Films with (110) faces that contain oxygen: ionisation energy, minimum direct gap and electron affinity

For 13 films with (110) faces that contain oxygen, the table gives the ionisation energy, minimum direct gap and electron affinity as calculated with r2SCAN in VASP 6.6.1. The crystal structures used here are relaxed beforehand with PBEsol.

| crystal | crystal structure | film | ionisation energy (eV) | minimum direct gap (eV) | electron affinity (eV) |
|---|---|---|---|---|---|
| CdO(110) | zinc blende | 7.2 Å | 5.9 | 0.9 | 5.021 |
| LuVO4(110) | I4_1/amd | 9.9 Å | 8.0 | 3.0 | 5.011 |
| Zn2SO(110) | P4/mmm | 9.5 Å | 5.6 | 1.9 | 4.546 |
| Zr3W2O10(110) | – | 7 Å, W at the surface | 5.2 | 0.9 | 4.452 |
| Mg2Cd3O5(110) | – | 9 Å, Mg at the surface | 5.6 | 1.3 | 4.282 |
| ZrSiSO3(110) | – | 9 Å, S at the surface | 6.7 | 2.6 | 4.272 |
| TiO2(110) | I4_1/amd | 6.7 Å | 6.8 | 2.6 | 4.233 |
| SiO2(110) | – | 12 Å, O at the surface | 8.4 | 4.7 | 3.693 |
| Si2N2O(110) | Cmc2_1 | 9.4 Å | 7.0 | 4.4 | 2.743 |
| Lu2Si2O7(110) | C2/m | 15.9 Å | 6.9 | 4.7 | 2.215 |
| CaSO4(110) | F-43m | 6.0 Å | 7.8 | 5.9 | 1.861 |
| La2YCu3O6(110) | C2/m | 7.2 Å | 4.1 | 2.7 | 1.412 |
| SrO(110) | rock salt | 7.2 Å | 3.3 | 2.3 | 0.971 |

On average, the minimum direct gap comes to 4.1 eV for the 4 crystals that contain silicon and to 2.4 eV for the rest. Crystals with a larger minimum direct gap mostly have a higher ionisation energy as well. The tendency does not hold for La2YCu3O6(110) and CdO(110). With 2.7 eV against 0.9 eV, La2YCu3O6(110) has the larger minimum direct gap, yet its ionisation energy (4.1 eV) is lower than that of CdO(110) (5.9 eV).